### Formation energy and mean nearest-neighbour distance of crystals of space group Pmm2

The table holds calculated formation energy and mean nearest-neighbour distance. It covers 13 crystals of space group Pmm2. The calculations used PBEsol in SIESTA. Mean atomic mass comes from the chemical formula alone, not from the calculations.

```
crystal     formation energy (eV/atom)  mean atomic mass (u)  mean nearest-neighbour distance (Å)
Ag3Au3Bi2                         0.18                   167                                2.897
AlGaInSb3                        -0.10                    96                                2.706
BaLaAl2Ge2                       -0.61                    79                                2.778
Zr3TaSi3Ge                       -0.55                    76                                2.670
Ni3Cu3Sn2                        -0.07                    76                                2.569
Ta2S5                            -0.73                    75                                2.332
AlCuRh2                          -0.40                    74                                2.585
Ni12Sn3Sb                        -0.16                    74                                2.537
Ba2LaTaO6                        -3.17                    69                                2.137
GaCu6Ge                          -0.07                    65                                2.563
GaIn7N8                          -0.19                    62                                2.118
SrZr2PbO6                        -3.12                    57                                2.150
HfTi3Si4                         -0.59                    54                                2.626
```

The mean atomic mass and the mean nearest-neighbour distance tend to rise together. A higher mean atomic mass usually comes with a larger mean nearest-neighbour distance. Not every pair fits. For Ta2S5 the mean atomic mass is 75 u and the mean nearest-neighbour distance is 2.332 Å. For HfTi3Si4 they are 54 u and 2.626 Å. The mean nearest-neighbour distance of Ta2S5 is smaller, although its mean atomic mass is higher. The mean nearest-neighbour distance is largest for Ag3Au3Bi2, 2.897 Å, and smallest for GaIn7N8, 2.118 Å.